Listed here are 10 crystals that contain iron together with their maximum atomic spin moments, as calculated in SIESTA 5.4.2 at the PBE level. The mean atomic mass column is derived from the formula, not from the calculations.

| crystal | structure | max. spin moment of an atom (μB) | mean atomic mass (u) |
|---|---|---|---|
| AlGaFe2 | P4/mmm | 0.817 | 52 |
| Fe3NiB4 | Cm | 1.160 | 34 |
| Mg3FeB8 | Cmmm | 2.008 | 18 |
| Fe2PdPtB2 | Fmm2 | 2.528 | 72 |
| FeCo5 | P-3m1 | 2.550 | 58 |
| Fe3Pd2Pt | P4/mmm | 3.058 | 96 |
| MnFeCo2Ni4 | Pmm2 | 3.081 | 58 |
| FePt3 | P4/mmm | 3.336 | 160 |
| Mg6CdFeO8 | P4/mmm | 3.518 | 28 |
| Fe2WMoO8 | P2 | 3.688 | 43 |

Knowing the maximum atomic spin moment of a crystal in this set gives little indication of its mean atomic mass.